Below are the defect formation energy and gap between filled and empty levels of 10 point defects in crystals that contain gallium. All values were calculated with r2SCAN using the unnamed code.

```
crystal      crystal structure                                                      defect  defect formation energy (eV)  gap between filled and empty levels (eV)
AlGa6P4N3                  R3m           Al-on-Ga antisite (site 2 of 6), cell of 42 atoms                         −0.38                                       0.0
Al4Ga2Sb5As               P3m1                  Al vacancy (site 2 of 4), cell of 35 atoms                          2.71                                       0.0
Ga2CdO4                 spinel                         Cd-on-Ga antisite, cell of 28 atoms                          3.98                                       0.0
AlGaIn2Sb4                  Cm  Sb vacancy (next to 1 Al, 2 Ga and 1 In), cell of 31 atoms                          3.10                                       0.0
Ga6PN5                      Cm                   N vacancy (site 2 of 5), cell of 23 atoms                          3.20                                       0.0
Ga4In3Sb6As                 Cm                  Sb vacancy (site 2 of 6), cell of 27 atoms                          2.51                                       0.0
Al3GaO6                     R3                  Al vacancy (site 3 of 3), cell of 69 atoms                         13.05                                       0.1
GaCuW2O8                    P2                   W vacancy (6-fold site), cell of 23 atoms                         12.21                                       0.3
Ga3InS6                     R3           In-on-Ga antisite (site 3 of 3), cell of 30 atoms                         −0.06                                       1.1
MgGaInTe4                  I-4                         Ga-on-In antisite, cell of 35 atoms                          0.18                                       1.8
```

Across the table, knowing the defect formation energy of a crystal says little about its gap between filled and empty levels. Defect formation energy ranges from −0.38 eV for the Al-on-Ga antisite in AlGa6P4N3 to 13.05 eV for the Al vacancy in Al3GaO6. Of the crystals in the table, 3 contain oxygen. Their mean defect formation energy is 9.75 eV, while the remaining ones average 1.61 eV.